**Computed values for films that contain silicon: work function, mean nearest-neighbour distance and surface energy**

For 7 films that contain silicon I ran revPBE calculations in SIESTA 5.4.2. The table shows the resulting work function, mean nearest-neighbour distance and surface energy.

| crystal | crystal structure | film | work function (eV) | mean nearest-neighbour distance (Å) | surface energy (J/m²) |
|---|---|---|---|---|---|
| ZrCo2Si2(100) | I4/mmm | 5.6 Å | 4.126 | 2.36 | 2.531 |
| HfNi2Si2(100) | I4/mmm | 3.8 Å | 4.131 | 2.36 | 2.070 |
| TiVSi4(010) | Amm2 | 6.9 Å | 4.214 | 2.47 | 1.704 |
| Pt2Si(100) | I4/mmm | 9.9 Å | 4.905 | 2.48 | 1.495 |
| TiSi(010) | Cmmm | 6.2 Å | 3.187 | 2.65 | 1.077 |
| CaSi2(10-11) | R-3m | 19.4 Å | 3.657 | 2.64 | 0.884 |
| Y2AlSi2Sn(010) | C2/m | 4.2 Å | 3.020 | 2.69 | 0.876 |

Crystals with a larger mean nearest-neighbour distance mostly have a lower surface energy, though not in every case. I'd point to TiSi(010) and CaSi2(10-11) as one exception. The mean nearest-neighbour distance is 2.65 Å for TiSi(010) and 2.64 Å for CaSi2(10-11), while the surface energy is 1.077 J/m² for TiSi(010) and 0.884 J/m² for CaSi2(10-11), so the surface energy of TiSi(010) is higher despite its larger mean nearest-neighbour distance.